Computed band gap and effective hole mass for a set of crystals that contain zirconium

This data set lists the band gap and effective hole mass of 7 crystals that contain zirconium, all calculated with SCAN in VASP. The crystal structures used here had already been relaxed with PBEsol before these calculations were run.

| crystal | structure | band gap (eV) | hole mass (mₑ) |
|---|---|---|---|
| Zr5SiN8 | F-43m | 1.059 | 0.741 |
| ZrTiSn2O6 | P4/mmm | 1.514 | 0.372 |
| MgZrAl2O6 | P4/mmm | 2.361 | 1.748 |
| ZrNbNO3 | P2_1 | 2.825 | 1.796 |
| Sr3ZrSn2O9 | Cmmm | 3.332 | 1.160 |
| ZrO2 | fluorite | 3.919 | 0.706 |
| Li8ZrO6 | R-3 | 5.559 | 1.376 |

There is no evident connection between the effective hole mass and the band gap of the crystals listed here. Of all entries, Li8ZrO6 has the largest band gap, at 5.559 eV, while Zr5SiN8 has the smallest band gap, at 1.059 eV.